For 8 point defects in crystals that contain antimony, we calculated the maximum shift of a host atom and defect formation energy with PBE, using GPAW 26.7.0, and collect the results in the following table.

```
crystal        crystal structure                                                              defect  max. shift of a host atom (Å)  defect formation energy (eV)
InBi2SbTe3Se3                  –  Se-on-Te antisite (next to 1 Bi and 2 In), sheet, cell of 20 atoms                           0.06                         -0.29
Ga4Sb3As                    Amm2                   As-on-Sb antisite (site 1 of 2), cell of 32 atoms                           0.13                         -0.29
In6Sb2As3P                  P3m1                    P-on-As antisite (site 3 of 3), cell of 36 atoms                           0.07                          0.07
Ti4InSbC2                  P-6m2                                 Ti-on-Sb antisite, cell of 32 atoms                           0.06                          0.80
Li3Sb                      Fm-3m                                        Sb vacancy, cell of 31 atoms                           0.17                          0.87
GeBiSbTe4                      –         Te vacancy (next to 3 Bi and 3 Ge), sheet, cell of 27 atoms                           0.32                          1.86
Ga2InSb3                    P3m1                Sb vacancy (next to 1 Ga and 3 In), cell of 23 atoms                           0.49                          1.87
BiSbS3                         –                                 Sb vacancy, sheet, cell of 19 atoms                           0.44                          3.05
```

In most cases, a higher defect formation energy goes together with a larger maximum shift of a host atom. The Ti-on-Sb antisite in Ti4InSbC2 is an exception to this trend: its defect formation energy is higher than that of the As-on-Sb antisite in Ga4Sb3As (0.80 eV against -0.29 eV), yet its maximum shift of a host atom is smaller (0.06 Å against 0.13 Å). Defect energies are for neutral defects, with atoms exchanged with the pure elements.